# A comparison of maximum atomic spin moment and maximum gap near the Fermi level in point defects in crystals that contain barium

The table below lists the maximum atomic spin moment and maximum gap near the Fermi level of 8 point defects in crystals that contain barium. All values were calculated with r2SCAN in VASP. The crystal structures used here had been relaxed beforehand with a different method, PBEsol.

```
crystal     crystal structure                                               defect  max. spin moment of an atom (μB)  max. gap near the Fermi level (eV)
Ba2TiMnO6               Fm-3m                           Pb-doped, cell of 40 atoms                              2.73                               1.426
BaI2                    P-62m                                             16.7% Te                              0.43                               1.926
Ba2SrTi3O9               Amm2            O vacancy (site 1 of 6), cell of 29 atoms                              0.26                               2.330
Ba3HfTi2O9               Cmm2  O vacancy (next to 1 Hf and 1 Ti), cell of 29 atoms                              0.26                               2.230
Ba3ZrTi2O9               Cmm2           Ba vacancy (site 2 of 2), cell of 29 atoms                              0.21                               2.569
BaTiO3                    R3m                           Sr-doped, cell of 35 atoms                              0.14                               3.040
Ba2BrClF2                P4mm                          F vacancy, cell of 23 atoms                              0.03                               4.236
BaCl2                    Pnma           Cl vacancy (3-fold site), cell of 23 atoms                              0.02                               4.379
```

Among these crystals, the maximum gap near the Fermi level is largest for the Cl vacancy in BaCl2 (4.379 eV) and smallest for Pb-doped Ba2TiMnO6 (1.426 eV). As a rough trend, the maximum atomic spin moment is smaller for crystals whose maximum gap near the Fermi level is larger. For the crystals that contain oxygen, 5 in total, the mean maximum gap near the Fermi level is 2.319 eV. For the rest it is 3.514 eV.